Results for oxygen interstitials in crystals that contain carbon: defect formation energy, maximum gap near the Fermi level and maximum shift of a host atom

The following table holds the defect formation energy, maximum gap near the Fermi level and maximum shift of a host atom of 6 oxygen interstitials in crystals that contain carbon. All values come from calculations with PBE in VASP.

```
crystal  crystal structure                                                                       defect  defect formation energy (eV)  max. gap near the Fermi level (eV)  max. shift of a host atom (Å)
Si3SnC4                R3m                                             O interstitial, cell of 33 atoms                          0.27                                0.26                           0.40
ZrC            zinc blende                                             O interstitial, cell of 33 atoms                         −1.84                                0.47                           0.14
LiBC              P6_3/mmc                                             O interstitial, cell of 55 atoms                         −0.18                                0.80                           0.26
TiSiC2                P3m1                                             O interstitial, cell of 37 atoms                         −1.27                                1.00                           0.55
SiC                 P6_3mc  O interstitial, −0.75% biaxial strain in the (0001) plane, cell of 33 atoms                          1.31                                1.64                           0.47
SiCO4               C222_1                                             O interstitial, cell of 25 atoms                          2.15                                4.98                           0.68
```

The table shows a tendency for the maximum shift of a host atom to increase with the maximum gap near the Fermi level. A case that does not fit is the comparison of the O interstitial in ZrC (maximum gap near the Fermi level 0.47 eV, maximum shift of a host atom 0.14 Å) with the O interstitial in Si3SnC4 (maximum gap near the Fermi level 0.26 eV, maximum shift of a host atom 0.40 Å), where the larger maximum gap near the Fermi level is accompanied by a smaller maximum shift of a host atom. The maximum gap near the Fermi level spans from 0.26 eV for the O interstitial in Si3SnC4 to 4.98 eV for the O interstitial in SiCO4. All defects carry no charge. Their energies assume that atoms are exchanged with the pure elements.